The minimum direct gap and effective electron mass of crystals of space group P4/mmm

Below are calculated values for 12 crystals of space group P4/mmm. The table gives the minimum direct gap and effective electron mass, computed with AM05 in VASP 6.6.1.

| crystal | minimum direct gap (eV) | electron mass (mₑ) |
|---|---|---|
| YScAl2N4 | 0.357 | 0.260 |
| HfSnSO2 | 0.664 | 0.124 |
| ScAl2GaN4 | 0.672 | 0.206 |
| HfGeSO2 | 1.045 | 0.167 |
| HfPbSO2 | 1.427 | 0.170 |
| SrMgO2 | 1.942 | 0.273 |
| ScH2F | 2.062 | 1.001 |
| LaScAl2O6 | 2.189 | 0.711 |
| Ba2ZrTiO6 | 2.338 | 0.601 |
| BaHfSO2 | 2.371 | 0.389 |
| LiZr2BiO6 | 2.405 | 0.454 |
| CaZrAl2O6 | 2.422 | 0.595 |

At the top of the range in effective electron mass is ScH2F, with 1.001 mₑ. At the bottom is HfSnSO2, with 0.124 mₑ. As a tendency, the effective electron mass is larger in crystals whose minimum direct gap is larger. LiZr2BiO6 and ScH2F break the tendency. With 2.405 eV, LiZr2BiO6 has a larger minimum direct gap than ScH2F, which has 2.062 eV. Yet the effective electron mass of LiZr2BiO6, 0.454 mₑ, is smaller than that of ScH2F, 1.001 mₑ. Only one element differs along HfGeSO2 0.167 mₑ, HfSnSO2 0.124 mₑ, HfPbSO2 0.170 mₑ, each time one row further down the group. The effective electron mass goes up at some steps and down at others. The 4 crystals that contain hafnium have a mean effective electron mass of 0.213 mₑ. The others have a mean of 0.513 mₑ.